**Volume per atom, density and maximum zone-centre phonon frequency without LO shift across crystals that contain tellurium**

I ran MACE-MPA-0 calculations in MACE 0.3.16 for 19 crystals that contain tellurium. The table gives their volume per atom, density and maximum zone-centre phonon frequency without LO shift. Mean atomic mass needs no calculation here. The formula alone gives it.

```
crystal	structure	volume per atom (Å³)	mean atomic mass (u)	density (g/cm³)	max. phonon at Γ, no LO shift (cm⁻¹)
HfSnTe4	I-4	39.57	134.60	5.65	166
ZnPbTeSe	P3m1	33.98	119.79	5.85	183
GeTe4C	Cc	33.17	99.17	4.96	386
CaAlGaTe4	I222	32.62	92.45	4.71	294
CeTe	rock salt	32.18	133.86	6.91	147
Pb4Te2SeS	C2/m	32.02	149.38	7.75	161
Sn2Te3S	R-3m	31.52	108.71	5.73	219
ZnCu2PbTe4	Aem2	30.80	113.76	6.13	170
Eu2TeS	P4/mmm	30.50	115.90	6.31	154
MgSnTe2	P4/mmm	29.97	99.55	5.52	94
MgZn2Te2Se	Cm	29.16	81.54	4.64	277
AlCu2AgTe4	I-42m	28.57	96.54	5.61	281
Mg6TeSe3S2	P3m1	26.94	47.87	2.95	359
Na6TeC	P-6m2	25.55	34.69	2.25	353
GaCuTeSe	Cc	25.42	84.96	5.55	211
PdTe2	CdI2 type	25.41	120.54	7.88	154
Mg6TeS5	P3m1	24.94	36.14	2.41	367
Zn2TeSe	P2	24.00	84.33	5.83	201
CoCuTe4	P2_1/c	22.53	105.48	7.77	210
```

- Maximum zone-centre phonon frequency without LO shift and mean atomic mass mostly move in opposite directions. Where the maximum zone-centre phonon frequency without LO shift is higher, the mean atomic mass is usually lower.
- HfSnTe4 is one case that doesn't fit. Its maximum zone-centre phonon frequency without LO shift of 166 cm⁻¹ is higher than the 94 cm⁻¹ of MgSnTe2. Its mean atomic mass of 134.60 u is higher than the 99.55 u of MgSnTe2.
- GeTe4C comes out with the highest maximum zone-centre phonon frequency without LO shift, 386 cm⁻¹. At the other end is MgSnTe2, with 94 cm⁻¹.